Calculated band gaps of crystals of space group P4mm that contain oxygen

We calculated the band gaps of 10 crystals of space group P4mm that contain oxygen at the WC level with GPAW 26.7.0. The values are listed in the table below. Structural relaxation had been carried out with PBEsol before the present calculations. The mean atomic mass is fixed by the chemical formula and is therefore not a result of the calculations.

| crystal | mean atomic mass (u) | band gap (eV) |
|---|---|---|
| HfSnPb2O6 | 81 | 2.33 |
| Ca2TiSnO6 | 34 | 2.09 |
| AlBiO3 | 57 | 1.78 |
| TiSnPb2O6 | 68 | 1.66 |
| PbTiO3 | 61 | 1.56 |
| HfTiRu2O8 | 46 | 0.75 |
| MoTeO6 | 40 | 0.29 |
| CoBiO3 | 63 | 0.00 |
| NiBiO3 | 63 | 0.00 |
| CrTeO6 | 34 | 0.00 |

Of the crystals listed, 3 contain tin. Their band gap averages 2.03 eV, whereas the remaining crystals average 0.63 eV. We find no consistent trend linking the mean atomic mass to the band gap among the entries listed.